The mean nearest-neighbour distance and effective hole mass of 17 crystals that contain hafnium appear in the table that follows. They come from calculations with PBE, carried out in VASP. The mean atomic mass listed here is fixed by the formula and is not part of the computed data.

| crystal | mean nearest-neighbour distance (Å) | hole mass (mₑ) | mean atomic mass (u) |
|---|---|---|---|
| HfSiGeN4 (Pm) | 1.82 | 1.514 | 47.9 |
| ZrHfSiSnO8 (I-4m2) | 1.86 | 3.593 | 45.4 |
| HfSi4GeN8 (R3m) | 1.87 | 0.631 | 34.0 |
| Sc2HfGeO7 (Cm) | 1.89 | 3.307 | 41.2 |
| HfSi6C7 (R3m) | 1.92 | 0.801 | 30.8 |
| HfGeO4 (I4_1md) | 1.93 | 1.793 | 52.5 |
| Hf2TiSi3C6 (P31m) | 1.95 | 0.889 | 46.8 |
| ZrHf2MoO8 (Amm2) | 2.08 | 1.725 | 56.0 |
| ZrHf3O8 (Immm) | 2.10 | 2.012 | 62.9 |
| Y3ScZrHfO10 (Cm) | 2.11 | 1.771 | 46.3 |
| CaHfTiPbO6 (P-42_1m) | 2.11 | 1.474 | 57.0 |
| CaZrHfPbO6 (R3m) | 2.11 | 1.675 | 61.3 |
| ZrHfPb2O6 (Amm2) | 2.11 | 0.613 | 78.0 |
| Sr4ZrHfO8 (P2/m) | 2.23 | 1.374 | 53.4 |
| ZrHfGe2S8 (P2) | 2.33 | 1.858 | 56.0 |
| ZrHfTi2S8 (P2) | 2.39 | 0.248 | 51.8 |
| HfAg4S4 (I-42m) | 2.51 | 2.018 | 82.0 |

At one end of the range of mean nearest-neighbour distances stands HfAg4S4, with 2.51 Å. At the other end is HfSiGeN4, with 1.82 Å. The mean atomic mass and the mean nearest-neighbour distance broadly rise together: the crystals with a higher mean atomic mass are, for the most part, those with a larger mean nearest-neighbour distance. This does not hold for every pair. Although the mean atomic mass of ZrHf3O8 (62.9 u) is higher than that of ZrHfTi2S8 (51.8 u), the mean nearest-neighbour distance of ZrHf3O8 is smaller: 2.10 Å against 2.39 Å. The mean atomic mass hardly distinguishes HfGeO4 (52.5 u) from ZrHfTi2S8 (51.8 u), yet their mean nearest-neighbour distances differ markedly, at 1.93 Å and 2.39 Å.